The table lists the mean nearest-neighbour distance, transverse speed of sound and shear modulus of 15 crystals of four elements, calculated with MACE-MPA-0 in MACE 0.3.16. The mean atomic mass was obtained from the formula and is not an output of the runs.

\begin{tabular}{lrrrr}
\hline
crystal & mean nearest-neighbour distance (Å) & transverse speed of sound (km/s) & shear modulus (GPa) & mean atomic mass (u) \\
\hline
LuScAl2O6 (P4/mmm) & 1.9710 & 4.55 & 131.05 & 36.99 \\
TaNb3Al4O16 (Immm) & 1.9575 & 4.39 & 102.76 & 34.32 \\
Ca2Mg2CdO5 (Immm) & 2.2244 & 4.23 & 77.84 & 32.12 \\
Hf2TiC2N (P-3m1) & 2.2470 & 4.13 & 181.69 & 73.81 \\
BaSrNb2O6 (P4/mmm) & 2.2175 & 3.46 & 72.53 & 50.68 \\
KBa2Ta3O9 (P-3m1) & 2.2138 & 3.24 & 84.46 & 66.71 \\
LiTa2AgO6 (R-3) & 2.0508 & 3.18 & 81.75 & 57.27 \\
LuScGe2O7 (C2) & 1.8356 & 3.07 & 51.26 & 43.38 \\
HfTa2NbO8 (Imm2) & 2.0369 & 2.94 & 74.12 & 63.44 \\
Ni3IrSi2Ge2 (Pm) & 2.3422 & 2.82 & 68.70 & 71.22 \\
HfMoCN (P-6) & 2.0916 & 2.38 & 59.60 & 75.11 \\
Na4ZnAsP (R3m) & 2.6548 & 2.33 & 13.08 & 37.61 \\
PtIr3Si2Ge2 (Amm2) & 2.5069 & 2.12 & 62.64 & 121.65 \\
LuYBiSb (R3m) & 3.0831 & 1.98 & 32.09 & 148.65 \\
MgZnCd2Se4 (I-4) & 2.5616 & 1.88 & 16.65 & 78.80 \\
\hline
\end{tabular}

Crystals with a higher shear modulus mostly have a higher transverse speed of sound as well. Hf2TiC2N and TaNb3Al4O16 run counter to this tendency. The shear modulus of Hf2TiC2N (181.69 GPa) exceeds that of TaNb3Al4O16 (102.76 GPa), whereas the transverse speed of sound of Hf2TiC2N (4.13 km/s) is lower than that of TaNb3Al4O16 (4.39 km/s). The mean transverse speed of sound is 3.63 km/s among the 8 crystals that contain oxygen and 2.52 km/s among the rest. Of all entries, LuScAl2O6 has the highest transverse speed of sound (4.55 km/s) and MgZnCd2Se4 the lowest transverse speed of sound (1.88 km/s).